Point defects in crystals that contain iron: calculated distance to the site's neighbours and change in volume per atom

We calculate the distance to the site's neighbours and change in volume per atom of 14 point defects in crystals that contain iron with SevenNet-l3i5 in SevenNet, and the table below gives the results.

```
crystal	crystal structure	defect	mean distance to neighbours (Å)	change in volume (%)
FeN	I-4m2	25% Se, +2.4% biaxial strain in the (001) plane	2.2598	12.10
MnFe2Ni9	Cmmm	11.1% Ag	2.6440	7.23
FePt2MoSn2	R3m	Pb-doped, cell of 24 atoms	2.8774	2.94
FeNi5Pt2	P4/mmm	10% Pd	2.6448	2.55
MnFeNi2	Pmmm	Ti-doped, cell of 32 atoms	2.5623	1.24
VAl2Fe4W	P4/mmm	Zn-doped, cell of 32 atoms	2.5892	0.82
Fe5Co4Ni	P4/mmm	10% Cu	2.4796	0.26
FeCoNi	I4mm	Al-doped, cell of 27 atoms	2.5298	0.23
Fe2As	P4/nmm	Cu-doped, cell of 24 atoms	2.5644	0.16
Fe	bcc	3.12% Hf	2.5983	0.15
Fe3Ge	P6_3/mmc	Mn-doped, cell of 24 atoms	2.5632	-0.03
Ga3Fe	P4_2/mnm	4.17% Ge	2.4196	-0.11
Ba2TaFeO6	P4/mmm	8.33% N	1.9321	-0.41
Li2FeCoP2	P-4m2	Ni-doped, cell of 24 atoms	2.6689	-4.33
```

FeN with 25% Se has the largest change in volume per atom in the table, 12.10 %, and Ni-doped Li2FeCoP2 has the smallest change in volume per atom, -4.33 %. In this table, change in volume per atom and distance to the site's neighbours show no clear relation. Averaged over the 3 crystals that contain cobalt, the change in volume per atom is -1.28 %, against 2.42 % for the remaining crystals.